Calculated values of c-axis product of resistivity and mean free path and c-axis Drude plasma energy follow for 17 crystals that contain titanium. Method: PBEsol. Program: the unnamed code. Not every crystal here is known to be possible to make. Some exist only on paper. Calculations of this kind do not settle that.

```
crystal	c-axis product of resistivity and mean free path (×10⁻¹⁶ Ω m²)	c-axis Drude plasma energy (eV)
TiAl4Cu (I4/mmm)	7.44	4.9
HfTiPC (P4/mmm)	9.54	5.7
TiTaC2 (P-4m2)	12.78	4.7
Ti2CuRh (P4mm)	12.79	3.5
TiAlNiAg (P4mm)	13.65	4.1
TiSiN (I4_1md)	14.18	3.3
Zr2Ti2SiGe (P4mm)	16.19	3.4
TiCuPtW (P4mm)	16.72	2.8
TiAl2Cu (P3m1)	17.08	3.1
TiTaV2Ge2 (P4mm)	19.29	3.0
TiTaSi (P4/nmm)	22.32	2.8
Ti2C (CdI2 type)	26.18	2.5
Ti3Al2W (P4/mmm)	28.02	2.1
Ti2S (P6_3/mmc)	28.36	1.9
TiCuS2 (P-3m1)	34.02	2.4
TiWSi (P3m1)	35.39	2.4
TiTa2N3 (P-6m2)	94.04	1.7
```

Crystals with a larger c-axis product of resistivity and mean free path mostly have a lower c-axis Drude plasma energy. Compare TiWSi and Ti2S. C-axis product of resistivity and mean free path: 35.39 ×10⁻¹⁶ Ω m² and 28.36 ×10⁻¹⁶ Ω m². C-axis Drude plasma energy: 2.4 eV and 1.9 eV. So TiWSi has the larger c-axis product of resistivity and mean free path but the higher c-axis Drude plasma energy.